The Poisson's ratio and lattice parameter a of 11 crystals with the rock-salt structure were calculated with VASP 6.6.1 at the rev-vdW-DF2 level and are collected in the table.

| crystal | Poisson's ratio | a (Å) |
|---|---|---|
| MgO | 0.1821 | 4.2218 |
| TiN | 0.2243 | 4.2301 |
| ScN | 0.1886 | 4.4935 |
| HfN | 0.2598 | 4.5154 |
| CdO | 0.3419 | 4.7435 |
| MgS | 0.2101 | 5.1981 |
| GeSe | 0.2019 | 5.6391 |
| SnS | 0.2634 | 5.8111 |
| PbS | 0.2645 | 5.9639 |
| PbSe | 0.2648 | 6.1695 |
| TlI | 0.3230 | 6.9841 |

On the whole, the lattice parameter a is larger where the Poisson's ratio is higher. One exception is HfN, whose Poisson's ratio of 0.2598 is higher than the 0.2019 of GeSe, whilst its lattice parameter a, 4.5154 Å, is smaller than 5.6391 Å.